## Crystals that contain bromine: mean nearest-neighbour distance and density

For 11 crystals that contain bromine I calculated the mean nearest-neighbour distance and density with SevenNet-0+D3(BJ), using SevenNet, and collected the results in the table below. The mean atomic mass column needs no calculation at all, since the formula fixes it.

| crystal | structure | mean nearest-neighbour distance (Å) | mean atomic mass (u) | density (g/cm³) |
|---|---|---|---|---|
| Li6PBrO5 | F-43m | 1.859 | 17.9 | 2.7 |
| Sc2H3Br3 | R32 | 2.241 | 41.6 | 4.2 |
| GeBr4 | P-43m | 2.306 | 78.4 | 3.5 |
| InBrO | Fddd | 2.364 | 70.2 | 6.5 |
| Au2IBr | I4_1md | 2.488 | 150.2 | 8.1 |
| AuBr | P4_2/ncm | 2.492 | 138.4 | 8.4 |
| CuTeBr | Fddd | 2.499 | 90.4 | 6.0 |
| LiBr | wurtzite | 2.509 | 43.4 | 3.0 |
| CdGeBr6 | R3 | 2.549 | 83.1 | 4.5 |
| CaBr2 | Pnnm | 2.886 | 66.6 | 3.4 |
| Rb2SnBr6 | Fm-3m | 2.888 | 85.5 | 4.2 |

On the whole, density and mean atomic mass rise together here. Where the density is higher, the mean atomic mass is usually higher as well. InBrO and Rb2SnBr6 go against the trend. The density is higher for InBrO (6.5 g/cm³ versus 4.2 g/cm³), but the mean atomic mass of InBrO (70.2 u) is lower than that of Rb2SnBr6 (85.5 u). Compared with InBrO, the crystal Rb2SnBr6 has heavier atoms but also more volume per atom, 33.48 Å³ against 17.86 Å³. Since density is mean atomic mass over volume per atom, the larger volume makes Rb2SnBr6 the less dense one. Another exception: Sc2H3Br3 has a higher density than CaBr2 (4.2 g/cm³ against 3.4 g/cm³), but its mean atomic mass is lower, 41.6 u compared with 66.6 u. Why is CaBr2 less dense than Sc2H3Br3 when its atoms are heavier? Each atom takes up more space, 32.48 Å³ against 16.47 Å³, and that more than makes up for the extra mass.